**Sheets that contain tantalum, with computed density of states near the Fermi level and work function**

For 7 sheets that contain tantalum, the density of states near the Fermi level and work function were calculated with PBE+D3(BJ), using the unnamed code, and the results are collected in the following table.

| crystal | form | DOS within 0.2 eV of the Fermi level (states/eV per atom) | work function (eV) |
|---|---|---|---|
| TaFeSe4 | single layer | 0.277 | 4.7 |
| Ta3VSe8 | 2 layers | 0.400 | 4.9 |
| Ta2PdSe5 | single layer | 0.209 | 5.0 |
| TaMoSe4 | single layer | 0.594 | 5.4 |
| TaSe2 | 5 layers | 0.805 | 5.4 |
| TaSnS4 | single layer | 0.411 | 5.5 |
| TaS2 | turned 180°, S over a hollow | 0.738 | 6.0 |

At one end of the range lies TaSe2, whose density of states near the Fermi level of 0.805 states/eV per atom is the highest in the table. At the other end lies Ta2PdSe5, with 0.209 states/eV per atom. If the crystals are compared pairwise, the one with the larger work function mostly also has the higher density of states near the Fermi level. Exceptions do occur. For TaSnS4, a work function of 5.5 eV is found together with a density of states near the Fermi level of 0.411 states/eV per atom, and for TaSe2, a work function of 5.4 eV together with a density of states near the Fermi level of 0.805 states/eV per atom. Thus TaSnS4 has the larger work function, but its density of states near the Fermi level is lower.